Here we compare 10 crystals of space group Pnma in terms of their band gap and formation energy. The values were computed with PBE, using VASP 6.6.1. The mean atomic mass is not a result of the calculations. It follows directly from the chemical formula.

```
crystal  band gap (eV)  mean atomic mass (u)  formation energy (eV/atom)
PdWSi            0.000                 106.1                      −0.199
CoReP            0.000                  92.0                      −0.346
CoMoB            0.000                  55.2                      −0.450
RuSi             0.000                  64.6                      −0.554
CsI3             1.896                 128.4                      −0.989
HfPtSi           0.000                 133.9                      −1.104
NaSbO3           1.263                  38.5                      −1.555
CsAlBr4          4.218                  79.9                      −1.558
GaInO3           1.486                  46.5                      −1.639
PbF2             4.415                  81.7                      −2.371
```

The band gap and the formation energy broadly run against each other: where the band gap is larger, the formation energy is usually lower. The tendency breaks down for CsI3 and NaSbO3: CsI3 has the larger band gap of the two (1.896 eV against 1.263 eV), yet its formation energy (−0.989 eV/atom) is higher than that of NaSbO3 (−1.555 eV/atom).